In this table you will find 15 films that contain strontium. I computed their minimum direct gap, electron affinity and ionisation energy with r2SCAN, running the unnamed code.

\begin{tabular}{lrrrrr}
\hline
crystal & crystal structure & film & minimum direct gap (eV) & electron affinity (eV) & ionisation energy (eV) \\
\hline
SrF2(110) & fluorite & 6.1 Å & 6.061 & 0.5 & 6.6 \\
SrCa2F6(10-10) & P-3m1 & 10.2 Å & 6.635 & 1.0 & 7.5 \\
SrCa4O5(010) & C2/m & 3.4 Å & 2.692 & 1.1 & 3.8 \\
SrZrTiPbO6(100) & I-4 & 5.7 Å & 3.770 & 1.3 & 5.0 \\
Ba2SrS3(100) & Immm & 11.0 Å & 2.140 & 1.8 & 3.9 \\
Sr3Al2O6(101) & I4/mmm & 7.4 Å & 3.590 & 1.8 & 4.7 \\
Sr2TaGaO6(100) & I4/m & 8.3 Å & 3.554 & 2.5 & 6.1 \\
Sr10Br2N5F3(001) & – & 13 Å, Br at the surface & 1.367 & 2.5 & 3.9 \\
SrNiO3(10-10) & P6\_3mc & 9.3 Å & 1.889 & 2.8 & 4.5 \\
Sr2Au2AsP(11-20) & P-6m2 & 8.8 Å & 0.692 & 3.1 & 3.8 \\
Sr2MgSb2(100) & Cmc2\_1 & 7.1 Å & 0.569 & 3.2 & 3.8 \\
SrTa2O6(11-20) & P-31m & 10.6 Å & 4.718 & 3.3 & 8.0 \\
SrTiO3(100) & I4/mcm & 8.2 Å & 2.833 & 3.6 & 6.4 \\
SrAgBiSe3(010) & P2\_1/m & 10.4 Å & 1.718 & 3.9 & 5.6 \\
SrW2O6(010) & C2/m & 13.2 Å & 1.784 & 4.5 & 6.2 \\
\hline
\end{tabular}

On the whole, crystals with a higher ionisation energy also have a larger minimum direct gap, though the rule is not strict. I would point to SrAgBiSe3(010) and SrCa4O5(010) as a case that goes against this. Although SrAgBiSe3(010) has the higher ionisation energy (5.6 eV, compared with 3.8 eV), its minimum direct gap (1.718 eV) is smaller than that of SrCa4O5(010) (2.692 eV).